Crystals that contain germanium compared by isotopically pure lattice thermal conductivity at 300 K, minimum optical phonon frequency and maximum zone-centre phonon frequency without LO shift

This entry covers 9 crystals that contain germanium. Their isotopically pure lattice thermal conductivity at 300 K, minimum optical phonon frequency and maximum zone-centre phonon frequency without LO shift come from PBEsol calculations run in GPAW 26.7.0.

```
crystal     structure  lattice thermal conductivity at 300 K, single isotopes (W/(m K))  min. optical phonon at Γ (cm⁻¹)  max. phonon at Γ, no LO shift (cm⁻¹)
GeC              R-3m                                                             211.1                            129.7                                 959.9
GeS2            I-42d                                                               4.8                             88.9                                 401.8
NbRhGe   half-Heusler                                                              37.4                            203.1                                 248.2
GeSiC2            R3m                                                             237.5                            201.8                                 808.6
GeSiC2          P-4m2                                                             358.0                            279.6                                 782.7
Si7Ge            Pmm2                                                              54.1                            102.0                                 501.5
SiGe5            P3m1                                                              43.1                             54.9                                 392.2
Mg2GeO4        spinel                                                              33.9                            201.7                                 760.8
Si7GeC8         F-43m                                                             259.6                            199.7                                 818.9
```

The isotopically pure lattice thermal conductivity at 300 K ranges from 4.8 W/(m K) for GeS2 up to 358.0 W/(m K) for GeSiC2 (P-4m2). In general, where the isotopically pure lattice thermal conductivity at 300 K is higher, the maximum zone-centre phonon frequency without LO shift is higher too, with some exceptions. It does not hold for GeSiC2 (P-4m2) and GeC. Here the crystal with the higher isotopically pure lattice thermal conductivity at 300 K, GeSiC2 (P-4m2) (358.0 W/(m K) against 211.1 W/(m K)), is also the one whose maximum zone-centre phonon frequency without LO shift is lower (782.7 cm⁻¹ against 959.9 cm⁻¹). Averaged over the 4 crystals that contain carbon, the isotopically pure lattice thermal conductivity at 300 K is 266.6 W/(m K). For the rest it is 34.7 W/(m K).